**Computed volume per atom and effective electron mass for a set of crystals that contain scandium**

Calculations with PBEsol in Quantum ESPRESSO yielded the volume per atom and effective electron mass of 11 crystals that contain scandium, which are listed below.

```json
[
  {"crystal": "ScIn3O6", "structure": "R3", "volume per atom (Å³)": 12.389, "electron mass (mₑ)": 0.27},
  {"crystal": "LaMgScO4", "structure": "I4mm", "volume per atom (Å³)": 12.121, "electron mass (mₑ)": 0.63},
  {"crystal": "Sc4ZnCdO8", "structure": "F-43m", "volume per atom (Å³)": 12.302, "electron mass (mₑ)": 0.38},
  {"crystal": "ScPO4", "structure": "Cmmm", "volume per atom (Å³)": 9.531, "electron mass (mₑ)": 0.52},
  {"crystal": "YSc2AlN4", "structure": "Pm", "volume per atom (Å³)": 13.380, "electron mass (mₑ)": 0.71},
  {"crystal": "Sc2ZnSnN4", "structure": "Pm", "volume per atom (Å³)": 13.751, "electron mass (mₑ)": 0.18},
  {"crystal": "ScAlAs2", "structure": "P3m1", "volume per atom (Å³)": 25.359, "electron mass (mₑ)": 0.70},
  {"crystal": "Sc4GaInN6", "structure": "Pm", "volume per atom (Å³)": 11.113, "electron mass (mₑ)": 0.44},
  {"crystal": "ScGa3O6", "structure": "R3", "volume per atom (Å³)": 10.138, "electron mass (mₑ)": 0.32},
  {"crystal": "ScOF", "structure": "P2_1/c", "volume per atom (Å³)": 11.297, "electron mass (mₑ)": 2.39},
  {"crystal": "Y3ScPt4Sb4", "structure": "P-43m", "volume per atom (Å³)": 22.596, "electron mass (mₑ)": 0.09}
]
```

The volume per atom is largest for ScAlAs2 (25.359 Å³) and smallest for ScPO4 (9.531 Å³). No clear relation between the volume per atom and the effective electron mass is apparent in these data. The 6 crystals that contain oxygen have a mean volume per atom of 11.296 Å³, compared with 17.240 Å³ for the remainder. Calculations of this kind do not establish whether all of these crystals can be made, and some of them exist only on paper.